**Poisson's ratio and band gap across a set of crystals of space group Cm**

Below are the Poisson's ratio and band gap of 10 crystals of space group Cm. All values come from calculations with PBEsol in the unnamed plane-wave code.

| crystal | Poisson's ratio | band gap (eV) |
|---|---|---|
| AlIn4Sb5 | 0.2878 | 0.000 |
| ScAlInBP4 | 0.3042 | 0.000 |
| Zr3HfSi8 | 0.1996 | 0.000 |
| AlInBSb3 | 0.2682 | 0.000 |
| HgCdSe2 | 0.3709 | 0.000 |
| Si8Sn3C | 0.2412 | 0.224 |
| AlGa2Cd3Sb3Te3 | 0.3000 | 0.264 |
| Y2ScAlN4 | 0.2525 | 0.489 |
| Mg2ZnHgTe3S | 0.3424 | 0.985 |
| Al5GaAs3P3 | 0.2674 | 1.300 |

Consider AlInBSb3 and Al5GaAs3P3: the Poisson's ratios are nearly equal, 0.2682 and 0.2674, but the band gaps are 0.000 eV and 1.300 eV. Across this set, the band gap does not follow the Poisson's ratio in any clear way. On average, the band gap is 0.000 eV for the 3 crystals that contain indium and 0.466 eV for the rest. As is usual for PBEsol, the calculated band gaps tend to be smaller than measured ones.